**Crystals that contain aluminium and their calculated density, volume per atom and minimum direct gap**

For 17 crystals that contain aluminium we calculated the density, volume per atom and minimum direct gap with TPSS, using VASP, and the results are collected in the table below.

| crystal | structure | density (g/cm³) | volume per atom (Å³) | minimum direct gap (eV) |
|---|---|---|---|---|
| Al2GaInSb4 | Amm2 | 4.8 | 31.183 | 0.2 |
| Al3P2N | Imm2 | 2.6 | 16.617 | 0.4 |
| AlInAsP | P3m1 | 4.2 | 24.603 | 0.9 |
| AlSb | wurtzite | 4.1 | 29.897 | 1.1 |
| AlInAsP | Pmm2 | 4.2 | 24.586 | 1.1 |
| Al5InN6 | P3m1 | 4.1 | 11.362 | 1.3 |
| Sc3AlN4 | R-3m | 4.2 | 10.716 | 1.5 |
| AlInP2 | R3m | 3.6 | 23.317 | 1.6 |
| AlAs | wurtzite | 3.6 | 23.246 | 1.9 |
| Al3AsP2 | P3m1 | 2.8 | 21.519 | 2.0 |
| AlAs | zinc blende | 3.6 | 23.240 | 2.2 |
| GaAlN2 | P4/nmm | 5.8 | 9.000 | 2.3 |
| AlP | zinc blende | 2.3 | 20.694 | 3.5 |
| Al4CO4 | Cmc2_1 | 2.7 | 12.583 | 4.1 |
| AlBN2 | Pca2_1 | 3.4 | 7.936 | 4.6 |
| AlN | NiAs type | 4.0 | 8.552 | 5.1 |
| Rb2NaAlF6 | Fm-3m | 3.7 | 14.927 | 7.3 |

Across the table, the volume per atom ranges from 7.936 Å³ for AlBN2 to 31.183 Å³ for Al2GaInSb4. On the whole, crystals with a larger volume per atom tend to have a smaller minimum direct gap, although the trend is not without exceptions. AlInP2 and Al3P2N go against this tendency: with a volume per atom of 23.317 Å³, AlInP2 exceeds Al3P2N (16.617 Å³) in this respect, yet its minimum direct gap, 1.6 eV, is larger than that of Al3P2N, 0.4 eV. AlAs (zinc blende) and Al5InN6 also go against the tendency: AlAs (zinc blende) has the larger volume per atom (23.240 Å³ against 11.362 Å³), yet its minimum direct gap is larger than that of Al5InN6 (2.2 eV against 1.3 eV). The mean volume per atom is 10.697 Å³ among the 6 crystals that contain nitrogen and 22.709 Å³ among those that do not.